### Table of distance to the site's neighbours, change in volume per atom and density of states near the Fermi level for point defects in crystals that contain copper

I ran PBEsol calculations in the unnamed code for 8 point defects in crystals that contain copper and collected their distance to the site's neighbours, change in volume per atom and density of states near the Fermi level in the table below.

<table>
<tr><th>crystal</th><th>crystal structure</th><th>defect</th><th>mean distance to neighbours (Å)</th><th>change in volume (%)</th><th>DOS within 0.4 eV of the Fermi level (states/eV per atom)</th></tr>
<tr><td>NiCu</td><td>R-3m</td><td>12.5% Li</td><td>2.486</td><td>0.3</td><td>0.82</td></tr>
<tr><td>SrCuAs</td><td>P6_3/mmc</td><td>4.17% Sn</td><td>2.541</td><td>0.8</td><td>0.13</td></tr>
<tr><td>Al2Cu</td><td>I4/mcm</td><td>25% Ta</td><td>2.681</td><td>7.5</td><td>0.42</td></tr>
<tr><td>Cu3Sn</td><td>P6_3/mmc</td><td>16.7% Co</td><td>2.662</td><td>-2.7</td><td>0.53</td></tr>
<tr><td>Co2Cu4Pt</td><td>R3m</td><td>6.25% Ag, −3.6% biaxial strain in the (0001) plane</td><td>2.546</td><td>1.0</td><td>0.77</td></tr>
<tr><td>Al3Cu3Ag</td><td>R3m</td><td>8.33% Sn</td><td>2.865</td><td>2.4</td><td>0.31</td></tr>
<tr><td>Cu3AsS4</td><td>Pmn2_1</td><td>Ni-doped, cell of 32 atoms</td><td>2.163</td><td>-0.4</td><td>0.31</td></tr>
<tr><td>CoCuSi2</td><td>Pmc2_1</td><td>Pd-doped, cell of 32 atoms</td><td>2.431</td><td>1.8</td><td>0.32</td></tr>
</table>

The density of states near the Fermi level ranges from 0.13 states/eV per atom for SrCuAs with 4.17% Sn to 0.82 states/eV per atom for NiCu with 12.5% Li. I see no clear relation between density of states near the Fermi level and change in volume per atom in this table.